## Band gaps of crystals of space group P4/mmm that contain oxygen

This table holds calculated band gaps for 12 crystals of space group P4/mmm that contain oxygen. The method is revTPSS, and the program is VASP. The crystal structures were relaxed beforehand with r2SCAN, a different method from the one used here. The column with the mean atomic mass needs no calculation. The formula fixes it.

| crystal | band gap (eV) | mean atomic mass (u) |
|---|---|---|
| Ba2TiSnO6 | 2.63 | 53.7 |
| LuTaPb2O6 | 1.35 | 86.6 |
| NaLaHf2O6 | 3.70 | 61.5 |
| Sr3Zr2HfO9 | 3.50 | 51.2 |
| WSO2 | 0.00 | 62.0 |
| LuNbPb2O6 | 0.75 | 77.8 |
| NaLaPb2O6 | 0.00 | 67.2 |
| MgCdO2 | 0.34 | 42.2 |
| CrMoO6 | 0.00 | 30.5 |
| HfNbPb2O6 | 0.00 | 78.2 |
| LuVPb2O6 | 0.00 | 73.6 |
| Sr3HfSn2O9 | 2.21 | 54.9 |

- Knowing the mean atomic mass of a crystal in this table tells us little about its band gap.
- Swapping one element for the next one down its group raises the band gap each time: LuVPb2O6 0.00 eV, LuNbPb2O6 0.75 eV, LuTaPb2O6 1.35 eV.
- Averaged over the 4 crystals that contain hafnium, the band gap is 2.35 eV. Over the remaining ones it is 0.63 eV.
- Same mean atomic mass within a small margin, 61.5 u for NaLaHf2O6 and 62.0 u for WSO2, but a clear gap in band gap: 3.70 eV and 0.00 eV.